**The mean nearest-neighbour distance and density of crystals that contain hafnium**

Here are the mean nearest-neighbour distance and density I calculated for 15 crystals that contain hafnium, using SevenNet-0 as implemented in SevenNet. I included the mean atomic mass, though it comes from the formula alone and not from the calculations. Calculations of this kind don't show whether all of these crystals can actually be made, and some of them exist only on paper.

```
crystal                mean nearest-neighbour distance (Å)  mean atomic mass (u)  density (g/cm³)
HfSiO4 (C2)                                           1.71                 45.10              3.2
HfTiO4 (P4/nbm)                                       1.93                 48.39              7.6
Sr4Zr3HfO12 (P4/m)                                    2.21                 49.73              5.8
BaSc2HfO6 (I-42m)                                     2.14                 50.17              6.4
ZrHf2TiO8 (R3m)                                       2.14                 52.01              8.1
HfVMo2N4 (Pmm2)                                       2.13                 59.67              9.7
HfO2 (P2_1/c)                                         2.09                 70.16             10.0
HfTa3O8 (Pmmm)                                        2.04                 70.78              9.6
Hf2TiPb3O9 (P3m1)                                     2.09                 78.03              9.3
ZrHf6C7 (R-3m)                                        2.33                 89.02             11.7
Hf3CoPd2Ge3 (Amm2)                                    2.57                113.90             11.4
Hf2Ni2Sn (P4/mbm)                                     2.64                118.62             11.6
HfWC (P3m1)                                           2.20                124.78             14.4
HfNiPb (half-Heusler)                                 2.68                148.13             12.4
Hf5Cd (P-62m)                                         3.13                167.48             12.6
```

The mean nearest-neighbour distance follows the mean atomic mass fairly well, in the sense that crystals whose mean atomic mass is higher mostly have a larger mean nearest-neighbour distance too. An example that does not follow the pattern is Hf2TiPb3O9, whose mean atomic mass of 78.03 u exceeds the 49.73 u of Sr4Zr3HfO12, while the mean nearest-neighbour distance of Hf2TiPb3O9 (2.09 Å) is smaller than that of Sr4Zr3HfO12 (2.21 Å). I also found HfTa3O8 and BaSc2HfO6 running the other way. The mean atomic mass of HfTa3O8 is higher than that of BaSc2HfO6, 70.78 u versus 50.17 u, and yet the mean nearest-neighbour distance of HfTa3O8 is smaller, at 2.04 Å versus 2.14 Å.